### Notes on densities of crystals that contain tin

For 9 crystals that contain tin I calculated the densities with PBE, using GPAW 26.7.0. The results are in the table. The mean atomic mass needs no calculation beyond the formula itself. I expect slightly too low densities, since PBE usually puts the volumes slightly above measured values.

```
crystal,density (g/cm³),mean atomic mass (u)
SrSnO3 (P4/mbm),6.170,50.87
SiGe2Sn (Pmm2),4.685,73.01
Sn2SN2 (P6_3/mmc),6.436,59.50
SnO2 (Fd-3m),2.850,50.24
Ge4Sn3C (P3m1),5.503,82.33
CoCu2SnTe4 (C2),5.994,101.89
ZrSnTe (P4/nmm),7.614,112.51
InSn2Sb (Heusler),7.068,118.50
CaLi4CdSn2 (R-3m),4.216,52.21
```

The density ranges from 2.850 g/cm³ for SnO2 to 7.614 g/cm³ for ZrSnTe. On the whole, the mean atomic mass is higher where the density is higher. An exception is SrSnO3: its density is higher than that of SiGe2Sn (6.170 g/cm³ against 4.685 g/cm³), yet its mean atomic mass is lower (50.87 u against 73.01 u). Why SiGe2Sn is less dense than SrSnO3 despite its heavier atoms: each atom takes up more room (25.9 Å³ against 13.7 Å³). As density is mean atomic mass over volume per atom, this is the whole explanation. I see the same break in the pattern for Sn2SN2 compared with Ge4Sn3C. Sn2SN2 has a higher density, 6.436 g/cm³ to 5.503 g/cm³, while its mean atomic mass (59.50 u) is lower than that of Ge4Sn3C (82.33 u). The larger volume per atom of Ge4Sn3C, 24.8 Å³ against 15.4 Å³ for Sn2SN2, makes it the less dense crystal, even with its heavier atoms. Density is mean atomic mass over volume per atom, so nothing else is needed to explain this.